### Lattice parameter c, volume per atom and band gap of crystals of space group C2/m that contain nitrogen, computed values

The lattice parameter c, volume per atom and band gap of the 7 crystals of space group C2/m that contain nitrogen in the following table are calculated values, obtained with SCAN as implemented in VASP.

```
crystal    c (Å)  volume per atom (Å³)  band gap (eV)
ScAl6GaN8  8.219                 8.809           3.14
Al6GaInN8  8.301                 8.979           3.05
YAl6GaN8   8.312                 9.329           3.31
ZrTi5N6    5.270                 9.947           0.00
Hf4TiN5    7.713                11.053           0.00
ZrHf5N6    5.522                11.455           0.00
Sc5ZrN6    5.523                11.468           0.00
```

The volume per atom is largest for Sc5ZrN6, at 11.468 Å³, and smallest for ScAl6GaN8, at 8.809 Å³. In general, a larger band gap goes along with a smaller volume per atom in this set. YAl6GaN8 and ScAl6GaN8 go against this: YAl6GaN8 has the larger band gap of the two (3.31 eV against 3.14 eV), yet its volume per atom is larger (9.329 Å³ against 8.809 Å³). It should be kept in mind that calculations like these leave open whether all of the crystals can be made, as some exist only on paper.